**A table of crystals that contain silicon with their volume per atom and density**

The table lists 10 crystals that contain silicon with their volume per atom and density, calculated with PBEsol in the unnamed plane-wave code. The mean atomic mass was obtained from the chemical formula rather than from the calculations.

```
crystal     structure  mean atomic mass (u)  volume per atom (Å³)  density (g/cm³)
SiC              C2/c                  20.0                10.213            3.260
Si7C3             R3m                  23.3                13.062            2.957
SiGe5N8            Cc                  35.9                12.093            4.936
Ni3RuSiGe      Pmn2_1                  63.0                11.680            8.954
Mo5SiB2        I4/mcm                  66.2                12.390            8.870
CoPtSiGe       P2_1/m                  88.7                13.744           10.715
Hf3Ni2Si3        Cmcm                  92.1                14.869           10.290
NiPt5SiGe3       Amm2                 128.0                15.231           13.956
SiGePb6O2      P4/mmm                 137.6                23.895            9.562
Ta3Si           Pm-3n                 142.7                16.312           14.530
```

Among these crystals, SiC has the smallest volume per atom, 10.213 Å³, while that of SiGePb6O2 is largest, 23.895 Å³. Crystals with a higher mean atomic mass mostly have a larger volume per atom as well. Ni3RuSiGe and Si7C3 go against this tendency: Ni3RuSiGe has the higher mean atomic mass (63.0 u against 23.3 u), yet its volume per atom, 11.680 Å³, is smaller than that of Si7C3, 13.062 Å³.